For 8 crystals of four elements, the table gives refractive index, bulk modulus and longitudinal speed of sound as calculated with PBEsol in VASP. The calculations do not settle whether these crystals can be made, and some of them have never existed outside paper.

```
crystal	structure	long-wavelength refractive index	bulk modulus (GPa)	longitudinal speed of sound (km/s)
RbKTc2O8	I-4	1.7	21	3.13
Cs2Pd2PtS4	Fmmm	2.5	23	2.53
CsKSnF6	P3m1	1.5	25	2.94
Mg3Zn2CdTe6	Cm	2.7	41	3.59
NaPTeSe	R3m	4.4	42	4.04
Mg2Cd2SeS3	Amm2	2.3	57	4.57
MgZn2CdS4	Pm	2.4	67	5.07
CaMg2C3N6	C2/m	1.9	93	7.26
```

At 4.4, the refractive index of NaPTeSe is the highest in the table. At 1.5, that of CsKSnF6 is the lowest. The bulk modulus does not follow the refractive index in any clear way here.